The following table presents calculated values of the distance to the site's neighbours and density of states near the Fermi level for 13 point defects in crystals that contain platinum. The calculations were performed in VASP with PBEsol.

```
crystal	crystal structure	defect	mean distance to neighbours (Å)	DOS within 0.4 eV of the Fermi level (states/eV per atom)
Al8CuPt3	Cmmm	Pb-doped, cell of 24 atoms	2.6664	0.368
Fe2CoPt	P-6m2	25% Al	2.6256	1.175
PdPt3Si3Ge	Pm	8.33% Ga	2.6708	0.251
PtBiTe	P2_13	25% W	2.5263	0.657
Pt	fcc	Co-doped, cell of 27 atoms	2.7244	1.453
FeNiPdPt	Pmmm	12.5% Al	2.6230	0.965
PtSeS	–	8.33% As, sheet	2.4431	0.299
FeNi6Pt	P4/mmm	8.33% Au	2.6221	1.153
Al2CuPt	P4/mmm	12.5% Ir	2.6921	0.268
Mn3Pt2Mo3	P-6m2	25% Ga	2.7054	0.876
ZnAlPt6	P4/mmm	Ga-doped, cell of 32 atoms	2.7434	0.685
Ni2Pt	P-3m1	5.56% Al	2.5844	1.353
NiPt3	Cu3Au type	16.7% Zn	2.6870	1.075
```

There is no evident relation in this table between the distance to the site's neighbours of a crystal and its density of states near the Fermi level. A similar distance to the site's neighbours, 2.6921 Å for Al2CuPt with 12.5% Ir and 2.6870 Å for NiPt3 with 16.7% Zn, does not imply a similar density of states near the Fermi level: the values are 0.268 states/eV per atom and 1.075 states/eV per atom. The largest distance to the site's neighbours in the table belongs to Ga-doped ZnAlPt6, at 2.7434 Å, while the smallest is that of PtSeS with 8.33% As, at 2.4431 Å.